Calculated volume per atom and density of states near the Fermi level of crystals of space group C2/m

Using VASP at the PBE level, we obtain the volume per atom and density of states near the Fermi level for 14 crystals of space group C2/m. The table below summarizes them.

```
crystal,volume per atom (Å³),DOS within 0.2 eV of the Fermi level (states/eV per atom)
Cu6Pt,12.617,0.3
CoNiPd2O4,10.762,0.5
NiPd,13.244,1.6
Zn2CuSnO4,13.318,0.2
W7Mo,16.122,0.5
NbW6,16.373,0.4
HfRuPb2O6,13.349,0.3
MgNiPd2O4,11.287,0.3
Zn2BeHg2O5,13.015,0.2
Fe5Ni2,11.531,1.0
In2Ag3Bi2,24.620,0.4
Ba3Cu2As4,28.159,0.6
TaW2Si6,14.023,0.2
NiPtRu2,13.586,1.5
```

The volume per atom does not follow the density of states near the Fermi level in any evident way here. Volumes from PBE typically exceed measured ones by a small amount, which makes the densities slightly too low.